We calculated the lattice parameter a and density of states near the Fermi level of 18 crystals of space group P3m1 that contain sulfur at the PBE+D3(BJ) level with VASP. The values are listed in the table below.

| crystal | a (Å) | DOS within 0.2 eV of the Fermi level (states/eV per atom) |
|---|---|---|
| HfPtSe3S | 3.6895 | 0.1 |
| ScInGeS | 4.3924 | 0.2 |
| Zr2Te2SeS | 3.7784 | 0.2 |
| TaSn2Se3S3 | 3.6265 | 0.2 |
| HfTaSnS6 | 3.5319 | 0.3 |
| Hf2TaSeS5 | 3.5267 | 0.3 |
| VMoTe2S2 | 3.3286 | 0.3 |
| WSnSe3S | 3.4325 | 0.4 |
| GaIn2S4 | 3.9173 | 0.4 |
| ReWTe2S2 | 3.2862 | 0.4 |
| V2SeS3 | 3.1699 | 0.5 |
| ReSnSe2S2 | 3.4881 | 0.5 |
| V2TeSe2S | 3.3005 | 0.5 |
| Ti2TeSe2S | 3.4390 | 0.6 |
| V2TeS3 | 3.2284 | 0.6 |
| ZrMoTeS3 | 3.3205 | 0.6 |
| Ta2Se3S | 3.4094 | 0.8 |
| PtReSeS3 | 3.2776 | 0.9 |

As a rule, though not in every case, the density of states near the Fermi level is lower for crystals whose lattice parameter a is larger. Ti2TeSe2S and ReWTe2S2 depart from this trend: Ti2TeSe2S has the larger lattice parameter a (3.4390 Å against 3.2862 Å), yet its density of states near the Fermi level is higher (0.6 states/eV per atom against 0.4 states/eV per atom).